Listed here are 16 crystals of three elements together with their volume per atom, density of states near the Fermi level and density. The values come from PBE calculations run in SIESTA. The mean atomic mass is not a result of the calculations. It follows directly from the formula. With PBE, calculated volumes usually come out a little large, so densities come out a little low.

| crystal | structure | volume per atom (Å³) | DOS within 0.2 eV of the Fermi level (states/eV per atom) | density (g/cm³) | mean atomic mass (u) |
|---|---|---|---|---|---|
| Co2NiPt3 | P-3m1 | 13.72 | 1.53 | 15.370 | 126.97 |
| Cd4Sb2O | I4/mmm | 23.64 | 0.28 | 7.117 | 101.31 |
| NdRu3Si2 | P6/mmm | 16.76 | 1.01 | 8.316 | 83.94 |
| Mg2ZnTl | F-43m | 22.21 | 0.45 | 5.950 | 79.59 |
| HfWO4 | P4/mmm | 10.57 | 0.78 | 11.164 | 71.05 |
| Zn4Ni3Ag | Cmmm | 13.07 | 0.45 | 8.665 | 68.18 |
| ScAuC2 | P4/nmm | 13.50 | 0.31 | 8.179 | 66.49 |
| Si3GeSn2 | Cm | 26.15 | 0.09 | 4.173 | 65.72 |
| Si2GeSn | R3m | 25.21 | 0.05 | 4.076 | 61.88 |
| ZrAlNi | P-62m | 16.01 | 0.55 | 6.114 | 58.97 |
| NbMoN2 | P-6m2 | 10.59 | 0.46 | 8.499 | 54.22 |
| ZrCuSi2 | P4/nmm | 15.69 | 0.41 | 5.583 | 52.73 |
| ZrMoS4 | Cmmm | 21.19 | 0.78 | 4.120 | 52.57 |
| BaMnO3 | cubic perovskite | 12.40 | 0.44 | 6.437 | 48.05 |
| ZrTiSi4 | Amm2 | 15.67 | 0.24 | 4.440 | 41.91 |
| Al2AsP | R-3m | 17.70 | 0.33 | 3.749 | 39.96 |

As a rule, the density is lower where the volume per atom is larger, though the trend is not strict. Compare Cd4Sb2O with ZrTiSi4: the volume per atom is 23.64 Å³ for Cd4Sb2O and 15.67 Å³ for ZrTiSi4, so Cd4Sb2O has the larger volume per atom. Its density, however, is higher, 7.117 g/cm³ against 4.440 g/cm³. Density is mean atomic mass divided by volume per atom. For Cd4Sb2O, the mass is 101.31 u against 41.91 u for ZrTiSi4, and this difference is large enough to make Cd4Sb2O denser despite its larger volume per atom. Of all entries, Al2AsP shows the lowest density, 3.749 g/cm³, while Co2NiPt3 shows the highest, 15.370 g/cm³.